Table of density of states near the Fermi level and Fermi velocity for crystals of the CsCl type

For 9 crystals of the CsCl type, the density of states near the Fermi level and Fermi velocity below were calculated with LDA in Elk. Before these calculations, each structure was relaxed with PBEsol. No calculation enters the mean atomic mass, which follows from the formula.

```
crystal,DOS within 0.2 eV of the Fermi level (states/eV per atom),mean Fermi velocity (×10⁵ m/s),mean atomic mass (u)
NbW,0.57,8.5,138.4
MgZn,0.32,13.1,44.8
ZnAu,0.23,15.3,131.2
VMn,0.36,5.3,52.9
CoSi,0.98,2.5,43.5
SrHg,0.64,6.2,144.1
NbV,1.80,4.0,71.9
YCd,1.19,2.9,100.7
MgCd,0.34,12.6,68.4
```

The Fermi velocity is highest for ZnAu (15.3 ×10⁵ m/s) and lowest for CoSi (2.5 ×10⁵ m/s). As a rule, a higher Fermi velocity goes with a lower density of states near the Fermi level in this table. NbV runs against this: its Fermi velocity is higher than that of CoSi (4.0 ×10⁵ m/s against 2.5 ×10⁵ m/s), but its density of states near the Fermi level is higher (1.80 states/eV per atom against 0.98 states/eV per atom).